A table of band gaps for crystals of space group Cc that contain nitrogen

We calculated the band gaps for 13 crystals of space group Cc that contain nitrogen and collected the results in the table below. The method was PBE, and the program was GPAW 26.7.0. As a first step, done beforehand, the crystal structures had been relaxed with PBEsol. The mean atomic mass in the table was not a result of the calculations. It followed directly from the chemical formula.

| crystal | mean atomic mass (u) | band gap (eV) |
|---|---|---|
| WMoN2 | 76.95 | 0.000 |
| Ga3Sb2N | 77.78 | 0.000 |
| RuWN2 | 78.23 | 0.000 |
| Ge2SnN4 | 45.71 | 0.911 |
| Ga3P2N | 47.52 | 1.188 |
| AlGaInN3 | 42.26 | 1.360 |
| HfSi2N4 | 41.53 | 1.925 |
| YAlGaN3 | 37.94 | 2.421 |
| Ga3AlN4 | 36.52 | 2.562 |
| AlGa2N3 | 34.74 | 2.604 |
| Ge2SiN4 | 32.77 | 2.675 |
| Si2GeN4 | 26.40 | 3.469 |
| GeCN2O | 25.73 | 4.061 |

We split the table into two groups. The 4 crystals that contain germanium had a mean band gap of 2.779 eV, and the rest had a mean of 1.340 eV. As a rule, a higher mean atomic mass went along with a smaller band gap in this table. The rule was a tendency, and it had exceptions. The trend did not hold for every pair. Ga3P2N had the higher mean atomic mass (47.52 u against 45.71 u), yet its band gap (1.188 eV) was larger than that of Ge2SnN4 (0.911 eV).